### Calculated volume per atom and density of crystals of space group P-43m

Below are the volume per atom and density of 13 crystals of space group P-43m, as calculated using SevenNet-0 in SevenNet 0.13.0. The mean atomic mass is not a calculated result: it follows directly from the chemical formula.

```json
[
  {"crystal": "LiAlF4", "mean atomic mass (u)": 18, "volume per atom (Å³)": 12.45, "density (g/cm³)": 2.4},
  {"crystal": "Ga4PN3", "mean atomic mass (u)": 44, "volume per atom (Å³)": 14.10, "density (g/cm³)": 5.2},
  {"crystal": "Ti4Co3Ni5Sn4", "mean atomic mass (u)": 71, "volume per atom (Å³)": 14.19, "density (g/cm³)": 8.3},
  {"crystal": "Co3Ni5Mo4Sn4", "mean atomic mass (u)": 83, "volume per atom (Å³)": 14.47, "density (g/cm³)": 9.5},
  {"crystal": "Sc3InN4", "mean atomic mass (u)": 38, "volume per atom (Å³)": 14.92, "density (g/cm³)": 4.3},
  {"crystal": "Si4Ge3C", "mean atomic mass (u)": 43, "volume per atom (Å³)": 18.42, "density (g/cm³)": 3.9},
  {"crystal": "TaCu3S4", "mean atomic mass (u)": 62, "volume per atom (Å³)": 21.20, "density (g/cm³)": 4.9},
  {"crystal": "Al3InP4", "mean atomic mass (u)": 40, "volume per atom (Å³)": 22.12, "density (g/cm³)": 3.0},
  {"crystal": "Zn3Sb2P4", "mean atomic mass (u)": 63, "volume per atom (Å³)": 23.18, "density (g/cm³)": 4.5},
  {"crystal": "Ga3InAs4", "mean atomic mass (u)": 78, "volume per atom (Å³)": 25.16, "density (g/cm³)": 5.1},
  {"crystal": "SiGe4Sn3", "mean atomic mass (u)": 84, "volume per atom (Å³)": 27.73, "density (g/cm³)": 5.1},
  {"crystal": "Cd4Se3S", "mean atomic mass (u)": 90, "volume per atom (Å³)": 29.00, "density (g/cm³)": 5.1},
  {"crystal": "Hg4Se3S", "mean atomic mass (u)": 134, "volume per atom (Å³)": 29.88, "density (g/cm³)": 7.4}
]
```

Crystals whose volume per atom is larger mostly show a higher mean atomic mass as well. Al3InP4 and Ti4Co3Ni5Sn4 are an exception: the volume per atom of Al3InP4 is larger (22.12 Å³ against 14.19 Å³), but its mean atomic mass of 40 u is lower than that of Ti4Co3Ni5Sn4 (71 u). For the 3 entries that contain sulfur, the mean volume per atom is 26.69 Å³. The remaining entries have a mean of 18.67 Å³. At the top of the range for volume per atom is Hg4Se3S, with 29.88 Å³. At the bottom is LiAlF4, with 12.45 Å³.